This table contains 8 crystals that contain silicon. For each, the shear modulus and mean nearest-neighbour distance were calculated with PBEsol in VASP 6.6.1.

```
crystal	shear modulus (GPa)	mean nearest-neighbour distance (Å)
Si4GeSnC2 (I-4)	80.41	2.069
CdSiP2 (I-42d)	40.40	2.326
Li4SiGeO6 (Cm)	45.15	1.757
Cd2Si2SbAs3 (C2)	29.46	2.460
SiC3 (P-4m2)	263.94	1.686
Si2N2O (Imm2)	86.66	1.671
SiO2 (P4_2/mnm)	211.31	1.768
CoNiSi2 (P4/mmm)	45.02	2.393
```

The shear modulus is highest for SiC3, at 263.94 GPa, and lowest for Cd2Si2SbAs3, at 29.46 GPa. As a tendency, the crystals with the larger mean nearest-neighbour distances have the lower shear moduli. The tendency does not hold for Si4GeSnC2 compared with Li4SiGeO6. Although the mean nearest-neighbour distance of Si4GeSnC2 is larger, at 2.069 Å against 1.757 Å, its shear modulus of 80.41 GPa is higher than the 45.15 GPa of Li4SiGeO6. For Li4SiGeO6 and SiO2, the mean nearest-neighbour distance nearly coincides (1.757 Å, 1.768 Å), while the shear modulus separates them (45.15 GPa, 211.31 GPa).